### Lattice parameter a and density of crystals of space group Pmma that contain cobalt

I calculated the lattice parameter a and density of 6 crystals of space group Pmma that contain cobalt with MEAM, running LAMMPS 22 Jul 2025, and set out the values in the table below.

```
crystal,a (Å),density (g/cm³)
Mn2Fe3Co3,4.00,8.20
Al2CoNi,4.03,6.01
Fe3Co,4.04,8.06
CoPd,4.28,10.66
CoPt,4.37,15.60
MnCo2Ni,5.00,8.57
```

On the whole, crystals with a higher density also have a larger lattice parameter a, although the rule is not without exceptions. A counterexample: Mn2Fe3Co3 (density 8.20 g/cm³, lattice parameter a 4.00 Å) and Al2CoNi (density 6.01 g/cm³, lattice parameter a 4.03 Å). The density of Mn2Fe3Co3 is higher, yet its lattice parameter a is smaller.